## Calculated elastic constant C13, elastic constant C12, mean nearest-neighbour distance and elastic constant C11 for crystals that contain bismuth

Calculated with SevenNet-0 in SevenNet: elastic constant C13, elastic constant C12, mean nearest-neighbour distance and elastic constant C11 of 9 crystals that contain bismuth.

| crystal | structure | C13 (GPa) | C12 (GPa) | mean nearest-neighbour distance (Å) | C11 (GPa) |
|---|---|---|---|---|---|
| Ba2NbBiO6 | P4/mmm | 55.9 | 65.65 | 2.279 | 219.7 |
| ScTiAlBiO6 | R3 | 94.7 | 109.01 | 1.996 | 218.8 |
| GaInBi2O6 | P-6m2 | 118.7 | 121.47 | 2.119 | 171.2 |
| Ni2BiSb | P-6m2 | 78.6 | 93.74 | 2.579 | 141.1 |
| LiBiO2 | R-3m | 26.1 | 53.70 | 2.383 | 105.2 |
| VMnBi2 | P-3m1 | 44.9 | 46.37 | 2.860 | 73.6 |
| SrVBi2 | I4/mmm | 28.9 | 38.60 | 3.103 | 61.8 |
| Pb2Bi | P6/mmm | 30.0 | 43.62 | 3.331 | 46.6 |
| TlBiF4 | P-42_1m | 27.5 | 26.75 | 2.324 | 36.9 |

Crystals with a larger mean nearest-neighbour distance mostly have a lower elastic constant C11. The tendency does not always hold. For VMnBi2, the mean nearest-neighbour distance is larger than for TlBiF4 (2.860 Å against 2.324 Å), and still its elastic constant C11 is higher (73.6 GPa against 36.9 GPa). 3.331 Å for Pb2Bi is the largest mean nearest-neighbour distance listed. The smallest is 1.996 Å, for ScTiAlBiO6. Ba2NbBiO6 and TlBiF4 have nearly the same mean nearest-neighbour distance, 2.279 Å and 2.324 Å. Their elastic constant C11 differs clearly: 219.7 GPa against 36.9 GPa.